# Calculated band gap, Young's modulus and elastic constant C11 of crystals that contain sulfur

In the table, 12 crystals that contain sulfur appear with their band gap, Young's modulus and elastic constant C11. Each value was calculated with PBEsol in Quantum ESPRESSO.

```
crystal    structure  band gap (eV)  Young's modulus (GPa)  C11 (GPa)
KLaS2           R-3m            2.5                  60.29      85.13
La2S3          P-3m1            2.1                  58.29     103.77
YTlS2           R-3m            1.4                  74.35      92.66
KAsS2           R-3m            1.0                  78.51      98.24
LiSbS2          R-3m            0.9                  74.95     104.81
Sc2SeSO       P6_3mc            0.4                 118.85     180.62
ScInS2          R-3m            0.2                  79.67     100.18
Hg3Se2S        I-4m2            0.0                  39.91      79.37
TiS        NiAs type            0.0                 256.58     226.27
NiS        rock salt            0.0                 147.21     224.22
CaYSbS        P4/mmm            0.0                  96.15     105.96
Cd2HgTeS2       P3m1            0.0                  39.92      75.68
```

- At one end of the range stood TiS, with a Young's modulus of 256.58 GPa, the highest Young's modulus in the table. At the other end stood Hg3Se2S, with 39.91 GPa.
- The table showed a tendency for the Young's modulus to be higher in crystals whose elastic constant C11 was higher.
- For La2S3 compared with YTlS2, the tendency was reversed. The elastic constant C11 was 103.77 GPa against 92.66 GPa, while the Young's modulus was 58.29 GPa against 74.35 GPa, so La2S3 had the higher elastic constant C11 and still the lower Young's modulus.